**Calculated minimum direct gaps of crystals of four elements**

We calculated the minimum direct gaps of 10 crystals of four elements. The method was WC. The calculations ran in GPAW. The crystal structures were relaxed beforehand with r2SCAN. The mean atomic mass is not a result of the calculations. It follows from the formula.

```
crystal     structure  minimum direct gap (eV)  mean atomic mass (u)
YSc3InN5         Imm2                     0.68                  40.9
NaLaZr2O6      P4/mmm                     3.30                  44.0
TiSi2GeO8        Imm2                     1.74                  25.4
Sc3AlInN5          Cm                     1.67                  34.7
TiGe2SnO6       Fm-3m                     1.81                  40.8
AlIn2SbP2        Imm2                     0.23                  73.4
YGa3InN5         Imm2                     0.78                  48.3
AlGaIn2O6          Cm                     1.52                  42.2
Ba2ScNbO6      P4/mmm                     0.70                  50.9
MgCd6Te6Se         Cm                     0.65                 110.2
```

No crystal in the table has a minimum direct gap above that of NaLaZr2O6, which is 3.30 eV. No crystal has one below that of AlIn2SbP2, which is 0.23 eV. As a rule, a higher mean atomic mass goes with a smaller minimum direct gap in this table. Not every pair follows the trend. For NaLaZr2O6, the mean atomic mass is 44.0 u and the minimum direct gap is 3.30 eV. For Sc3AlInN5, they are 34.7 u and 1.67 eV. So NaLaZr2O6 has the higher mean atomic mass but the larger minimum direct gap.

Calculations of this kind do not show whether all of these crystals can be made. Some of them exist only on paper.